## A table of mean nearest-neighbour distance, formation energy and density for crystals that contain antimony

This table brings together 18 crystals that contain antimony and their mean nearest-neighbour distance, formation energy and density. The numbers come from rVV10 calculations run in VASP 6.6.1. The mean atomic mass is not a result of the calculations. It follows directly from the formula.

| crystal | structure | mean nearest-neighbour distance (Å) | mean atomic mass (u) | formation energy (eV/atom) | density (g/cm³) |
|---|---|---|---|---|---|
| Mg3Sb2P4 | P-43m | 2.6653 | 48.93 | -0.110 | 3.1 |
| ScGe2SbS5 | P3m1 | 2.6586 | 52.48 | -0.820 | 3.9 |
| Mg3Sb2As2P2 | P-42m | 2.6980 | 58.69 | -0.109 | 3.5 |
| AlGaSbAs | P3m1 | 2.5648 | 73.35 | -0.211 | 4.4 |
| AlSb | zinc blende | 2.7121 | 74.37 | -0.175 | 4.0 |
| GaB2Sb3 | Imm2 | 2.3684 | 76.10 | 0.327 | 5.7 |
| ScGe2SbSe5 | P3m1 | 2.7801 | 78.54 | -0.638 | 5.2 |
| In4Sb3N | P-43m | 2.5179 | 104.82 | 0.126 | 5.6 |
| Sb2TeSe2 | R-3m | 2.9468 | 105.81 | -0.185 | 5.8 |
| GeBi2Sb2Se7 | P3m1 | 2.9007 | 107.24 | -0.311 | 6.3 |
| CdNiSb3 | I4mm | 2.7344 | 107.28 | 0.232 | 7.0 |
| SnBiSbSe4 | R3m | 2.9513 | 109.33 | -0.366 | 6.2 |
| InAg4Sn2Sb | I4/mmm | 2.9141 | 113.19 | 0.143 | 7.5 |
| InSbTe2Se | R3m | 2.9929 | 114.15 | -0.240 | 6.0 |
| GeBi3SbSe7 | P3m1 | 2.9122 | 114.51 | -0.335 | 6.6 |
| NbSbTe4 | P-6m2 | 2.9754 | 120.84 | -0.088 | 6.4 |
| SnSb2Te4 | R-3m | 3.1303 | 124.66 | -0.179 | 6.0 |
| CdAuSb3 | I4mm | 2.8996 | 134.93 | 0.117 | 8.1 |

The mean nearest-neighbour distance ranges from 2.3684 Å for GaB2Sb3 up to 3.1303 Å for SnSb2Te4. A larger mean nearest-neighbour distance mostly goes with a higher mean atomic mass here, although the trend is not strict.

SnBiSbSe4 goes against this: its mean nearest-neighbour distance is larger than that of CdAuSb3 (2.9513 Å against 2.8996 Å), yet its mean atomic mass is lower (109.33 u against 134.93 u). Comparing Mg3Sb2P4 with GaB2Sb3 gives a further exception. Although Mg3Sb2P4 has the larger mean nearest-neighbour distance of the two (2.6653 Å versus 2.3684 Å), its mean atomic mass is lower: 48.93 u for Mg3Sb2P4 and 76.10 u for GaB2Sb3.